**Calculated net spin moment per atom, density of states near the Fermi level and degree of spin polarisation near the Fermi level of crystals of four elements**

The table lists the net spin moment per atom, density of states near the Fermi level and degree of spin polarisation near the Fermi level of 9 crystals of four elements, calculated with r2SCAN in VASP.

| crystal | structure | net moment per atom (μB) | DOS within 0.2 eV of the Fermi level (states/eV per atom) | degree of spin polarisation (%) |
|---|---|---|---|---|
| Ba2TiVO6 | P4/mmm | 0.1 | 0.187 | 99.95 |
| La2GaRuO6 | I4/m | 0.1 | 0.368 | 99.99 |
| Ti2Nb2Cu5Ag | P4mm | 0.1 | 0.620 | 4.82 |
| VBeAg2Se4 | I-4 | 0.1 | 0.214 | 100.00 |
| Al4Co2NiIr | Pmmm | 0.2 | 0.276 | 26.32 |
| HfCoPtSi2 | Cmme | 0.2 | 0.392 | 8.00 |
| Sr2HfRuO6 | C2/m | 0.2 | 0.271 | 100.00 |
| ZrCr2CN2 | I4mm | 0.9 | 0.385 | 65.57 |
| NaNdMgHg | F-43m | 1.1 | 1.841 | 49.31 |

The density of states near the Fermi level is highest for NaNdMgHg and lowest for Ba2TiVO6, with values of 1.841 states/eV per atom and 0.187 states/eV per atom. There is a general tendency for the degree of spin polarisation near the Fermi level to be lower in crystals where the density of states near the Fermi level is higher. Sr2HfRuO6 and Ba2TiVO6 break the pattern. Sr2HfRuO6 has the higher density of states near the Fermi level, 0.271 states/eV per atom to 0.187 states/eV per atom, but its degree of spin polarisation near the Fermi level is higher, 100.00 % to 99.95 %. With a density of states near the Fermi level of 0.276 states/eV per atom for Al4Co2NiIr and 0.271 states/eV per atom for Sr2HfRuO6, the two are close in density of states near the Fermi level, yet their degrees of spin polarisation near the Fermi level differ clearly: 26.32 % against 100.00 %.